Computed mean nearest-neighbour distance and lattice parameter c of crystals with the hcp structure

The table lists mean nearest-neighbour distance and lattice parameter c for 13 crystals with the hcp structure. I calculated every value with PW91, running GPAW 26.7.0.

| crystal | mean nearest-neighbour distance (Å) | c (Å) |
|---|---|---|
| Cd | 2.9945 | 5.85 |
| Y | 3.5223 | 5.65 |
| Lu | 3.3876 | 5.44 |
| Mg | 3.1807 | 5.18 |
| Sc | 3.2036 | 5.14 |
| Li | 3.0660 | 5.01 |
| W | 2.7774 | 4.94 |
| Mo | 2.7557 | 4.89 |
| Ti | 2.8682 | 4.63 |
| Re | 2.7534 | 4.48 |
| Ir | 2.7344 | 4.45 |
| Ru | 2.6594 | 4.29 |
| Ni | 2.4824 | 4.09 |

Where the lattice parameter c is larger, the mean nearest-neighbour distance tends to be larger too. Cd and Sc go the other way. The lattice parameter c is 5.85 Å for Cd and 5.14 Å for Sc, so larger for Cd, but the mean nearest-neighbour distance of Cd is smaller, 2.9945 Å against 3.2036 Å. Looking at mean nearest-neighbour distance, Y comes out highest at 3.5223 Å and Ni lowest at 2.4824 Å.